Computed maximum atomic spin moment and density of states near the Fermi level, point defects in crystals that contain iron

Below are calculated values of maximum atomic spin moment and density of states near the Fermi level for 12 point defects in crystals that contain iron. All calculations used PBE in Quantum ESPRESSO 7.5.

```json
[
  {"crystal": "FePd3", "crystal structure": "Cu3Au type", "defect": "Zn-doped, cell of 32 atoms", "max. spin moment of an atom (μB)": 3.348, "DOS within 0.4 eV of the Fermi level (states/eV per atom)": 0.95},
  {"crystal": "FePt", "crystal structure": "P4/mmm", "defect": "25% Au, +1.6% biaxial strain in the (001) plane", "max. spin moment of an atom (μB)": 3.063, "DOS within 0.4 eV of the Fermi level (states/eV per atom)": 0.78},
  {"crystal": "FeNi3", "crystal structure": "Cu3Au type", "defect": "B interstitial, cell of 33 atoms", "max. spin moment of an atom (μB)": 2.976, "DOS within 0.4 eV of the Fermi level (states/eV per atom)": 0.84},
  {"crystal": "Fe4PdPt3", "crystal structure": "Cmmm", "defect": "16.7% Ni", "max. spin moment of an atom (μB)": 2.972, "DOS within 0.4 eV of the Fermi level (states/eV per atom)": 0.74},
  {"crystal": "MnIn2FeO6", "crystal structure": "P-6m2", "defect": "In vacancy, cell of 29 atoms", "max. spin moment of an atom (μB)": 2.886, "DOS within 0.4 eV of the Fermi level (states/eV per atom)": 0.23},
  {"crystal": "Fe2NiPt", "crystal structure": "Cmmm", "defect": "12.5% Co", "max. spin moment of an atom (μB)": 2.841, "DOS within 0.4 eV of the Fermi level (states/eV per atom)": 0.78},
  {"crystal": "Fe4Co3Ni", "crystal structure": "P4/mmm", "defect": "8.33% Cu", "max. spin moment of an atom (μB)": 2.822, "DOS within 0.4 eV of the Fermi level (states/eV per atom)": 0.89},
  {"crystal": "Fe2CoNi", "crystal structure": "P4/mmm", "defect": "25% Zn", "max. spin moment of an atom (μB)": 2.752, "DOS within 0.4 eV of the Fermi level (states/eV per atom)": 1.07},
  {"crystal": "Fe", "crystal structure": "I4/mmm", "defect": "3.12% Ni, +3% biaxial strain in the (001) plane", "max. spin moment of an atom (μB)": 2.513, "DOS within 0.4 eV of the Fermi level (states/eV per atom)": 0.93},
  {"crystal": "Fe3Sn", "crystal structure": "P6_3/mmc", "defect": "16.7% Zn", "max. spin moment of an atom (μB)": 2.421, "DOS within 0.4 eV of the Fermi level (states/eV per atom)": 0.69},
  {"crystal": "V2MnFe", "crystal structure": "P4/mmm", "defect": "Fe-on-Mn antisite, cell of 32 atoms", "max. spin moment of an atom (μB)": 1.092, "DOS within 0.4 eV of the Fermi level (states/eV per atom)": 0.97},
  {"crystal": "Li2Fe2AsP", "crystal structure": "P4mm", "defect": "C-doped, cell of 24 atoms", "max. spin moment of an atom (μB)": 0.896, "DOS within 0.4 eV of the Fermi level (states/eV per atom)": 0.52}
]
```

The density of states near the Fermi level is highest for Fe2CoNi with 25% Zn, at 1.07 states/eV per atom, and lowest for the In vacancy in MnIn2FeO6, at 0.23 states/eV per atom. In this table, the density of states near the Fermi level and the maximum atomic spin moment show no clear relation.